The ionisation energy, band gap and electron affinity of films with (110) faces from calculation

For 15 films with (110) faces, the ionisation energy, band gap and electron affinity were computed at the HSE06 level with VASP. The values are given in the table. The geometries were taken from an earlier relaxation with PBEsol.

| crystal | crystal structure | film | ionisation energy (eV) | band gap (eV) | electron affinity (eV) |
|---|---|---|---|---|---|
| ThSiO4(110) | – | 13 Å, O at the surface | 8.139 | 5.9 | 2.22 |
| Lu2Si2O7(110) | C2/m | 5.3 Å | 7.609 | 5.2 | 2.42 |
| LiAlH4(110) | P-43m | 11.3 Å | 7.917 | 5.0 | 2.95 |
| TiO2(110) | I4_1/amd | 8.0 Å | 7.954 | 4.1 | 3.81 |
| BN(110) | – | 8 Å, B at the surface | 7.506 | 3.9 | 3.65 |
| ZnS(110) | zinc blende | 5.7 Å | 6.671 | 3.4 | 3.28 |
| GeS2(110) | I-42d | 9.8 Å | 7.378 | 3.1 | 4.29 |
| YAl2N3(110) | Cmc2_1 | 15.0 Å | 4.459 | 3.0 | 1.45 |
| SiC(110) | zinc blende | 15.4 Å, H-capped | 5.712 | 2.6 | 3.11 |
| HgTe(110) | zinc blende | 6.9 Å | 5.289 | 1.4 | 3.87 |
| CdSnAs2(110) | I-42d | 8.6 Å | 5.298 | 1.2 | 4.10 |
| GaSb(110) | zinc blende | 8.6 Å | 4.907 | 1.2 | 3.74 |
| BP(110) | zinc blende | 19.2 Å | 5.925 | 1.1 | 4.81 |
| AlSb(110) | zinc blende | 10.9 Å | 5.276 | 1.1 | 4.18 |
| GaAs(110) | zinc blende | 6.0 Å | 5.388 | 0.8 | 4.59 |

The extremes of the electron affinity were 4.81 eV for BP(110) and 1.45 eV for YAl2N3(110). In general, a larger electron affinity went together with a smaller band gap, although not in every case. The comparison of GeS2(110) with GaSb(110) ran counter to this: an electron affinity of 4.29 eV against 3.74 eV came with a band gap of 3.1 eV against 1.2 eV, so the band gap of GeS2(110) was larger. A close match in electron affinity between TiO2(110) (3.81 eV) and HgTe(110) (3.87 eV) was not reflected in the band gap, which was 4.1 eV and 1.4 eV, respectively.